Each of the 9 boron-doped crystals that contain nitrogen in the table was calculated with PBE using VASP, and the columns give their change in volume per atom and distance to the site's neighbours.

```
crystal  crystal structure                     defect  change in volume (%)  mean distance to neighbours (Å)
Al2GaN3                 R3  B-doped, cell of 48 atoms                  -2.5                             1.67
WMo3N4               P-3m1  B-doped, cell of 32 atoms                   0.6                             2.19
TiN              rock salt  B-doped, cell of 32 atoms                   1.0                             2.14
SiGeN2O                 Cm  B-doped, cell of 30 atoms                  -2.9                             1.56
Ta3CN2                 R32  B-doped, cell of 24 atoms                   1.5                             2.27
GaInN2                P3m1  B-doped, cell of 36 atoms                  -2.9                             1.71
NbVCN                  R3m  B-doped, cell of 28 atoms                   0.5                             2.16
V3CN2                P-3m1  B-doped, cell of 24 atoms                   0.6                             2.10
HfTi2N3              P-3m1  B-doped, cell of 24 atoms                   1.5                             2.21
```

The 3 crystals that contain carbon have a mean change in volume per atom of 0.9 %, compared with -0.9 % for the rest. On the whole, the change in volume per atom is larger where the distance to the site's neighbours is larger. B-doped WMo3N4 and B-doped TiN show that the rule can fail. The distance to the site's neighbours is larger for B-doped WMo3N4 (2.19 Å) than for B-doped TiN (2.14 Å), whereas the change in volume per atom is smaller for B-doped WMo3N4 (0.6 %) than for B-doped TiN (1.0 %).